Computed band gap and ionisation energy for a set of films that contain aluminium

For 12 films that contain aluminium, the band gap and ionisation energy were calculated with PBEsol using CP2K. The results are given in the table below. These calculations were performed on structures previously relaxed with PBE.

| crystal | crystal structure | film | band gap (eV) | ionisation energy (eV) |
|---|---|---|---|---|
| Sc4AlInN6(010) | Cmmm | 6.7 Å | 0.910 | 3.772 |
| Al3GaPN3(11-20) | P3m1 | 4.9 Å | 1.326 | 5.136 |
| AlAgO2(11-20) | R-3m | 5.8 Å | 1.383 | 5.524 |
| Al2TeC(11-20) | R3m | 9.2 Å | 0.434 | 4.437 |
| Al2O3(100) | C2/m | 11.6 Å | 4.149 | 6.940 |
| ScAlGaN3(11-20) | P3m1 | 9.2 Å | 1.109 | 4.480 |
| AlIn4P5(11-20) | R3m | 6.2 Å | 0.692 | 5.513 |
| KAlMo2O8(10-10) | P-3m1 | 9.7 Å | 0.563 | 6.351 |
| GaAlN2(100) | Pca2_1 | 11.0 Å | 2.063 | 5.782 |
| AlN(11-20) | wurtzite | 7.8 Å | 2.627 | 5.779 |
| Ga3AlN4(11-20) | P3m1 | 4.8 Å | 1.308 | 5.594 |
| YAlO3(11-20) | R-3c | 8.0 Å | 3.790 | 6.470 |

When the crystals were compared pairwise, the one with the larger band gap usually also had the higher ionisation energy. An exception was Al3GaPN3(11-20), whose band gap of 1.326 eV exceeded the 0.563 eV of KAlMo2O8(10-10), while its ionisation energy of 5.136 eV was lower than the 6.351 eV of KAlMo2O8(10-10). The ionisation energy ranged from 3.772 eV for Sc4AlInN6(010) to 6.940 eV for Al2O3(100).